## Electron affinity and surface energy of films that contain germanium

Below are 14 films that contain germanium with their electron affinity and surface energy. We computed them with PBEsol, using GPAW.

| crystal | crystal structure | film | electron affinity (eV) | surface energy (J/m²) |
|---|---|---|---|---|
| MgGeN2(11-20) | P3m1 | 8.0 Å | 4.2 | 1.2 |
| Si3GeC2(100) | Imm2 | 6.4 Å | 4.8 | 1.6 |
| SiGeP2(010) | Cm | 6.9 Å | 4.7 | 0.7 |
| GeC5(11-20) | P3m1 | 8.3 Å | 4.4 | 0.6 |
| Hf2NiPtGe2(11-20) | R3m | 8.4 Å | 4.1 | 2.2 |
| Ge3SnTe4(010) | Cm | 8.4 Å | 4.1 | 0.3 |
| NaGeNO(100) | Pca2_1 | 5.6 Å | 3.4 | 1.1 |
| ZnGeN2(11-20) | P3m1 | 4.8 Å | 5.1 | 1.4 |
| MgGeO3(11-20) | R-3 | 9.9 Å | 4.3 | 1.5 |
| SiGeN2O(010) | Cm | 8.9 Å | 4.4 | 1.9 |
| ZnGeAs2(11-20) | R3m | 8.0 Å | 4.7 | 0.6 |
| GeO2(100) | P4_12_12 | 9.9 Å | 5.2 | 0.5 |
| GeSnS2(010) | Cm | 3.9 Å | 3.8 | 0.2 |
| MgGeAs2(010) | Pna2_1 | 4.2 Å | 4.1 | 0.5 |

There is no clear trend between surface energy and electron affinity among these crystals. Of all crystals here, Hf2NiPtGe2(11-20) has the highest surface energy (2.2 J/m²) and GeSnS2(010) the lowest surface energy (0.2 J/m²).